The table listed the Fermi velocity, maximum zone-centre phonon frequency without LO shift, density and lattice parameter a of 10 crystals with the Heusler structure, calculated with PBE in Quantum ESPRESSO 7.5.

```
crystal  mean Fermi velocity (×10⁵ m/s)  max. phonon at Γ, no LO shift (cm⁻¹)  density (g/cm³)  a (Å)
MgCdAg2                            13.7                                197.88             7.74   6.71
TaWMo2                              7.2                                229.44            14.13   6.40
RuWMo2                              3.8                                171.30            12.78   6.28
TiNbRu2                             3.3                                210.24             9.28   6.26
LiPd2As                             5.2                                346.96             8.40   6.15
LiPd2Ge                             7.0                                381.63             8.64   6.08
LiGa2Ru                             7.0                                385.28             7.35   6.07
Al2CuRh                             8.4                                298.00             6.78   6.00
LiAl2Ni                             9.3                                470.68             3.89   5.89
LiCrRu2                             3.5                                499.67             8.74   5.83
```

The highest maximum zone-centre phonon frequency without LO shift was calculated for LiCrRu2, at 499.67 cm⁻¹, and the lowest maximum zone-centre phonon frequency without LO shift for RuWMo2, at 171.30 cm⁻¹. The crystals with the higher maximum zone-centre phonon frequency without LO shift generally had the smaller lattice parameter a. Not every crystal followed this tendency. LiPd2Ge, with a maximum zone-centre phonon frequency without LO shift of 381.63 cm⁻¹, had a higher maximum zone-centre phonon frequency without LO shift than Al2CuRh (298.00 cm⁻¹), yet its lattice parameter a of 6.08 Å was larger than the 6.00 Å of Al2CuRh. For the 5 crystals that contain lithium, the mean maximum zone-centre phonon frequency without LO shift came to 416.84 cm⁻¹. The remaining crystals averaged 221.37 cm⁻¹.